**Calculated values of maximum gap near the Fermi level, maximum shift of a host atom and defect formation energy for point defects in crystals that contain tin**

The table collects the calculated maximum gap near the Fermi level, maximum shift of a host atom and defect formation energy of 11 point defects in crystals that contain tin, obtained with LDA as implemented in VASP 6.6.1.

\begin{tabular}{lrrrrr}
\hline
crystal & crystal structure & defect & max. gap near the Fermi level (eV) & max. shift of a host atom (Å) & defect formation energy (eV) \\
\hline
ZrSnS4 & Imma & S-on-Sn antisite, cell of 24 atoms & 0.3 & 0.3 & 2.0 \\
SnO2 & P4\_2/mnm & Sn vacancy, +3\% biaxial strain in the (001) plane, cell of 23 atoms & 1.2 & 0.1 & 6.9 \\
Ba2TiSnO6 & Fm-3m & O vacancy, cell of 29 atoms & 1.8 & 0.2 & 4.4 \\
Si3Ge4Sn & Pmm2 & Si-on-Sn antisite, cell of 32 atoms & 0.3 & 0.2 & -0.1 \\
SiGeSn2O8 & C2/m & O vacancy (next to 1 Ge and 2 Sn), cell of 35 atoms & 1.9 & 0.3 & 4.1 \\
Hf3SnO8 & P3m1 & O vacancy (site 4 of 4), cell of 35 atoms & 3.3 & 0.4 & 4.0 \\
MgSn2Br6 & P-31m & Br vacancy, cell of 26 atoms & 1.0 & 0.5 & 2.8 \\
HfSnO4 & Cmmm & O vacancy (next to 1 Hf and 2 Sn), cell of 23 atoms & 1.0 & 0.2 & 4.9 \\
SnBiSbS4 & – & Bi-on-Sb antisite, sheet, cell of 28 atoms & 0.5 & 0.1 & -0.3 \\
SnF2 & P2\_12\_12\_1 & Cu interstitial, cell of 25 atoms & 1.1 & 2.3 & 2.5 \\
Si4SnC5 & Cm & C-on-Si antisite (site 1 of 4), cell of 30 atoms & 0.9 & 0.2 & 3.9 \\
\hline
\end{tabular}

A mean maximum gap near the Fermi level of 1.8 eV is obtained for the 5 crystals that contain oxygen, and one of 0.7 eV for the rest. Crystals with a higher defect formation energy tend to have a larger maximum gap near the Fermi level as well. One deviation is seen for the Sn vacancy in SnO2 compared with the O vacancy in Hf3SnO8: the defect formation energy is higher for the Sn vacancy in SnO2 (6.9 eV) than for the O vacancy in Hf3SnO8 (4.0 eV), whereas the maximum gap near the Fermi level of the Sn vacancy in SnO2 (1.2 eV) is smaller than that of the O vacancy in Hf3SnO8 (3.3 eV).

The energies reported are those of neutral defects, for which atoms are exchanged with the pure elements.